The table below lists the mean nearest-neighbour distance, density and band gap of 9 crystals that contain potassium, as calculated with PW91 in GPAW 26.7.0.

```json
[
  {"crystal": "CsK3 (Fm-3m)", "mean nearest-neighbour distance (Å)": 4.729, "density (g/cm³)": 1.276, "band gap (eV)": 0.00},
  {"crystal": "K4SnTe4 (P-43m)", "mean nearest-neighbour distance (Å)": 3.095, "density (g/cm³)": 3.384, "band gap (eV)": 0.78},
  {"crystal": "K5AgSe3 (P-62m)", "mean nearest-neighbour distance (Å)": 3.000, "density (g/cm³)": 2.680, "band gap (eV)": 1.09},
  {"crystal": "KBiS2 (R-3m)", "mean nearest-neighbour distance (Å)": 2.956, "density (g/cm³)": 4.669, "band gap (eV)": 1.40},
  {"crystal": "K2TaNbO6 (Fm-3m)", "mean nearest-neighbour distance (Å)": 2.174, "density (g/cm³)": 5.732, "band gap (eV)": 1.79},
  {"crystal": "K2Te (antifluorite)", "mean nearest-neighbour distance (Å)": 3.548, "density (g/cm³)": 2.485, "band gap (eV)": 2.19},
  {"crystal": "KI (CsCl type)", "mean nearest-neighbour distance (Å)": 3.751, "density (g/cm³)": 3.392, "band gap (eV)": 3.28},
  {"crystal": "KScHf2O6 (Pmm2)", "mean nearest-neighbour distance (Å)": 2.082, "density (g/cm³)": 6.148, "band gap (eV)": 3.62},
  {"crystal": "CsKCl2 (P4/mmm)", "mean nearest-neighbour distance (Å)": 3.384, "density (g/cm³)": 2.599, "band gap (eV)": 4.66}
]
```

As a rule, though not always, the crystals whose density is higher are those whose mean nearest-neighbour distance is smaller. An exception is KI: its density is higher than that of K5AgSe3 (3.392 g/cm³ against 2.680 g/cm³), yet its mean nearest-neighbour distance is larger (3.751 Å against 3.000 Å). No crystal in the table exceeds KScHf2O6 in density, which reaches 6.148 g/cm³ there, and none falls below CsK3, at 1.276 g/cm³.